Calculations with PBEsol in Quantum ESPRESSO 7.5 provided the volume per atom and Debye temperature of 16 crystals of space group P-6m2, which are listed in the table below.

```
crystal    volume per atom (Å³)  elastic Debye temperature (K)
Ta2VN3                    9.933                          685.8
ZrMoN2                   10.683                          610.6
Fe3N                      9.024                          609.4
Ta2MoN3                  10.400                          595.6
Zr3MoN4                  11.216                          573.1
W2MoN3                   10.038                          535.5
MgZnO2                   11.171                          506.1
ScTi7                    17.373                          433.1
LaYO3                    20.264                          352.4
CaScGeH                  18.744                          343.3
BaScGeH                  21.948                          285.3
Ca3Te2Se                 29.445                          259.2
KSr2AsCl2                30.716                          214.1
RbSr2AsI2                38.044                          172.6
Cd2SeS                   21.388                          170.5
Cs3BrCl2                 42.315                          119.5
```

With 685.8 K, the Debye temperature of Ta2VN3 is the highest in the table. That of Cs3BrCl2, 119.5 K, is the lowest. The volume per atom and the Debye temperature tend to move in opposite directions: where the volume per atom is larger, the Debye temperature is mostly lower.

ZrMoN2 and W2MoN3 run against this tendency. ZrMoN2 has the larger volume per atom of the two (10.683 Å³ and 10.038 Å³), while its Debye temperature is higher (610.6 K and 535.5 K). Averaged over the 6 crystals that contain nitrogen, the Debye temperature is 601.7 K. For the remaining crystals the mean is 285.6 K.